For this report I calculated the band gaps of 11 crystals that contain bromine, using PBEsol in GPAW 26.7.0, and the results are gathered in the table below. The geometries come from an earlier relaxation with PBE+D3(BJ). The mean atomic mass was not calculated but simply worked out from each formula.

```
crystal,structure,band gap (eV),mean atomic mass (u)
NbPBr,P-6m2,0.00,68
LiVBrN,P-6m2,0.00,38
WMoP2Br2,P-6m2,0.00,84
TiBr2Cl2,Cmmm,0.26,56
TiH2Br2,Cmmm,0.31,42
In2SbBr,Cm,0.34,108
TiBr2F2,Cmmm,0.51,49
Ti2BrN2F,Pmm2,0.56,37
Ga2SbBr,Cm,0.60,85
ZrAsBr,P3m1,1.29,82
SbSBr,Pnma,1.53,78
```

In this table there is no clear relationship between the band gap and the mean atomic mass. The 3 crystals that contain antimony have a mean band gap of 0.82 eV, whereas the others have a mean of 0.37 eV.